## Crystals with the zinc-blende structure: transverse speed of sound, elastic constant C11 and minimum direct gap

Below are the transverse speed of sound, elastic constant C11 and minimum direct gap of 9 crystals with the zinc-blende structure. We calculated them with LAK, using VASP.

| crystal | transverse speed of sound (km/s) | C11 (GPa) | minimum direct gap (eV) |
|---|---|---|---|
| GaN | 3.9 | 230.0 | 2.3 |
| AlP | 4.9 | 142.8 | 4.4 |
| GaP | 3.7 | 132.4 | 2.6 |
| GaAs | 3.1 | 111.1 | 1.0 |
| SiSn | 3.2 | 103.2 | 1.1 |
| InP | 2.8 | 98.4 | 1.3 |
| AlSb | 2.9 | 84.6 | 1.9 |
| InAs | 2.2 | 76.8 | 0.2 |
| CdS | 1.8 | 68.6 | 1.7 |

The highest elastic constant C11 belongs to GaN, with 230.0 GPa. The lowest elastic constant C11 belongs to CdS, with 68.6 GPa. Compare the elastic constant C11 with the transverse speed of sound. In most cases the crystal whose elastic constant C11 is higher also has the higher transverse speed of sound.

Compare GaN and AlP. GaN has the higher elastic constant C11, 230.0 GPa against 142.8 GPa. But its transverse speed of sound, 3.9 km/s, is lower than the 4.9 km/s of AlP. Take the averages. The 3 crystals that contain gallium come to 157.8 GPa in elastic constant C11, and the rest to 95.7 GPa.